Using MACE with MACE-MPA-0, we calculated the minimum optical phonon frequency and volume per atom of 10 crystals of three elements, and the results are collected in the table.

<table>
<tr><th>crystal</th><th>structure</th><th>min. optical phonon at Γ (cm⁻¹)</th><th>volume per atom (Å³)</th></tr>
<tr><td>NaFe2S4</td><td>P2/m</td><td>-104</td><td>18.311</td></tr>
<tr><td>LiInO</td><td>P-42m</td><td>-219</td><td>16.776</td></tr>
<tr><td>LuAlO3</td><td>R-3c</td><td>-47</td><td>9.988</td></tr>
<tr><td>Sc5BN6</td><td>R32</td><td>69</td><td>12.633</td></tr>
<tr><td>BaSrH4</td><td>P4/mmm</td><td>97</td><td>18.783</td></tr>
<tr><td>LuAl2N3</td><td>Immm</td><td>-168</td><td>10.183</td></tr>
<tr><td>CrCo2Ge</td><td>Heusler</td><td>178</td><td>11.942</td></tr>
<tr><td>BaHfO2</td><td>R3m</td><td>-28</td><td>20.035</td></tr>
<tr><td>ZnPb6Te7</td><td>R-3m</td><td>-38</td><td>33.596</td></tr>
<tr><td>VCrPt4</td><td>C2/m</td><td>71</td><td>14.716</td></tr>
</table>

Sorted by volume per atom, the crystals fall in no recognizable order of minimum optical phonon frequency. Among all entries, CrCo2Ge shows the highest minimum optical phonon frequency (178 cm⁻¹) and LiInO the lowest (-219 cm⁻¹). A negative phonon frequency in the table represents an imaginary frequency. This shows that the structure is not stable in its present form.